For 12 crystals that contain chromium, the elastic constant C11 and elastic constant C44 were calculated with PET-OMat-S, using UPET 0.3.1, and the results are collected in the following table.

| crystal | C11 (GPa) | C44 (GPa) |
|---|---|---|
| CrAu7 (Fm-3m) | 100.1 | 28.2 |
| CrAgS2 (R3m) | 109.7 | 19.6 |
| VCrCl2F6 (Fm-3m) | 135.3 | 16.4 |
| Cr3Si (Fm-3m) | 235.3 | 122.2 |
| MnCrIr6Si8 (R3) | 249.9 | 42.9 |
| TiCrN2 (P3m1) | 278.5 | 42.9 |
| TiCr2Mo (Heusler) | 309.7 | 40.7 |
| ZrCrN2 (P-6) | 335.4 | 88.6 |
| Cr2AlGaO6 (R3) | 368.3 | 114.4 |
| Cr3Mo3Ge2 (R32) | 372.2 | 110.7 |
| ZrHfCrN3 (I4mm) | 421.5 | 99.3 |
| TaCr3CN3 (P3m1) | 450.9 | 189.2 |

On the whole, a higher elastic constant C44 is accompanied by a higher elastic constant C11, though some exceptions occur. If Cr3Si is compared with ZrCrN2, the tendency is seen to be reversed. The elastic constant C44 of Cr3Si (122.2 GPa) is higher than that of ZrCrN2 (88.6 GPa), whereas its elastic constant C11 (235.3 GPa) is lower than that of ZrCrN2 (335.4 GPa).